The calculations used PBE as implemented in VASP 6.6.1. They were carried out for 9 crystals of space group P6_222. The table gives the resulting formation energy, volume per atom and maximum atomic spin moment. The mean atomic mass was taken from the formula. The calculations do not affect it.

| crystal | formation energy (eV/atom) | volume per atom (Å³) | max. spin moment of an atom (μB) | mean atomic mass (u) |
|---|---|---|---|---|
| MnMoPb4 | 0.34 | 23.5 | 3.44 | 163.28 |
| LaNi2B | −0.37 | 14.6 | 0.00 | 66.78 |
| YNi2B | −0.51 | 13.5 | 0.00 | 54.28 |
| CrNiAg4 | 0.36 | 16.9 | 3.48 | 90.36 |
| Mg4MnRh | −0.11 | 19.2 | 3.65 | 42.51 |
| MgMnB | −0.02 | 12.0 | 2.09 | 30.02 |
| Mg4NiCu | −0.15 | 17.6 | 0.00 | 36.58 |
| Mg4MnNi | 0.05 | 18.5 | 3.46 | 35.14 |
| LuNi2C | −0.35 | 12.6 | 0.00 | 76.09 |

CrNiAg4 has the highest formation energy of the table, 0.36 eV/atom. YNi2B has the lowest, −0.51 eV/atom. In most pairs of crystals, the one with the higher formation energy also has the larger maximum atomic spin moment. MnMoPb4 and Mg4MnRh go against this tendency. MnMoPb4 has the higher formation energy, 0.34 eV/atom against −0.11 eV/atom. Yet its maximum atomic spin moment is smaller, 3.44 μB against 3.65 μB. The mean formation energy is −0.30 eV/atom for the 3 crystals that contain boron. For the rest it is 0.02 eV/atom.